**Results for crystals that contain tantalum: minimum direct gap, density and mean nearest-neighbour distance**

For 13 crystals that contain tantalum, I calculated the minimum direct gap, density and mean nearest-neighbour distance with AM05 in SIESTA 5.4.2, and the results are in the table below. As for the mean atomic mass, that is taken from the formula rather than calculated.

```
crystal	minimum direct gap (eV)	density (g/cm³)	mean nearest-neighbour distance (Å)	mean atomic mass (u)
YTaO4 (P-4m2)	2.7	8.18	2.0963	55.6
LiTaO3 (R3c)	3.7	7.37	1.9453	47.2
TaInO4 (P2/c)	3.7	8.15	1.9667	60.0
Ba2ScTaO6 (P4/mmm)	1.1	7.15	2.1642	59.7
Cs2TaAgS4 (Fddd)	2.7	4.32	2.6389	85.4
Mg2TaAlO6 (Fm-3m)	1.7	5.35	2.0267	35.3
TaGaO4 (I4_1/amd)	3.7	7.85	1.8554	52.4
LiTaO3 (R-3)	4.5	6.94	1.9596	47.2
TaBO4 (I4_1/amd)	3.5	8.00	1.5686	42.6
Li2TaNbO6 (Amm2)	3.4	4.49	1.9012	38.4
TaAlPb2O6 (Fm-3m)	2.7	9.85	2.1097	71.8
TaAgO3 (cubic perovskite)	2.1	9.06	2.1399	67.4
YTaO4 (C2/m)	4.4	6.11	1.9683	55.6
```

Where the mean nearest-neighbour distance is larger, the minimum direct gap tends to be smaller. LiTaO3 (R-3) doesn't follow this. Its mean nearest-neighbour distance is larger than that of TaBO4 (1.9596 Å against 1.5686 Å), yet its minimum direct gap, 4.5 eV, is larger than the 3.5 eV of TaBO4. The largest minimum direct gap belongs to LiTaO3 (R-3) (4.5 eV), while Ba2ScTaO6 has the smallest (1.1 eV).